Here we look at 15 crystals of space group P-6m2. Their density of states near the Fermi level and volume per atom were calculated with r2SCAN+D3(BJ), using GPAW 26.7.0, and are collected in the table. No calculation is needed for the mean atomic mass, which is determined by the formula alone.

| crystal | DOS within 0.2 eV of the Fermi level (states/eV per atom) | mean atomic mass (u) | volume per atom (Å³) |
|---|---|---|---|
| TaNbS4 | 0.8 | 67.0 | 19.5 |
| TaBiP2Cl2 | 0.5 | 87.1 | 21.0 |
| TaTlSe4 | 0.8 | 116.9 | 24.1 |
| ScNbTe2Se2 | 1.0 | 91.8 | 25.8 |
| YNbTe2Se2 | 0.9 | 99.2 | 27.3 |
| TaWSe2S2 | 0.4 | 97.8 | 19.9 |
| Zn2PF | 0.1 | 45.2 | 16.4 |
| TaMoS4 | 0.4 | 67.5 | 18.7 |
| BaAlSi | 0.5 | 64.1 | 27.6 |
| NbAlTe2Se2 | 1.1 | 88.8 | 24.0 |
| ZnAl2GeO6 | 0.1 | 28.8 | 10.3 |
| Zn2PH | 0.0 | 40.7 | 15.7 |
| TaSnS4 | 0.5 | 71.3 | 20.9 |
| TiMoS4 | 0.3 | 45.3 | 18.4 |
| TiWTe2Se2 | 0.3 | 107.5 | 23.5 |

As a rule, the volume per atom and the density of states near the Fermi level rise together here, although the rule need not hold for every pair. A case that runs against it is BaAlSi, whose volume per atom of 27.6 Å³ exceeds the 24.0 Å³ of NbAlTe2Se2, while its density of states near the Fermi level of 0.5 states/eV per atom is lower than the value for NbAlTe2Se2, 1.1 states/eV per atom. The 3 crystals that contain zinc have a mean volume per atom of 14.1 Å³. The others have a mean of 22.6 Å³. The largest volume per atom in the table is that of BaAlSi, at 27.6 Å³. At the other end stands ZnAl2GeO6, with 10.3 Å³. It is worth remembering that calculations like these do not show which of the crystals can be made. Some exist only on paper.